### Computed maximum zone-centre phonon frequency without LO shift, band gap and volume per atom, crystals of space group P-43m

This data set lists the maximum zone-centre phonon frequency without LO shift, band gap and volume per atom of 7 crystals of space group P-43m. All values were calculated with WC in SIESTA 5.4.2.

```
crystal,"max. phonon at Γ, no LO shift (cm⁻¹)",band gap (eV),volume per atom (Å³)
VCu3S4,447,1.05,19.0
Ta4GeC3,698,0.00,16.0
VCu3Se4,343,0.83,21.0
Si4GeC3,663,0.00,12.8
VCu3Te4,289,0.51,24.2
AlIn3P4,398,1.23,24.5
Nb4GeC3,655,0.00,16.2
```

Moving down the group in the series VCu3S4 1.05 eV, VCu3Se4 0.83 eV, VCu3Te4 0.51 eV, the band gap goes down with each step. Sorting the table by band gap shows that the volume per atom is mostly larger where the band gap is larger, though not in every case. One counter-example is VCu3S4, whose band gap of 1.05 eV is larger than the 0.51 eV of VCu3Te4. Even so, its volume per atom is smaller, at 19.0 Å³ compared with 24.2 Å³.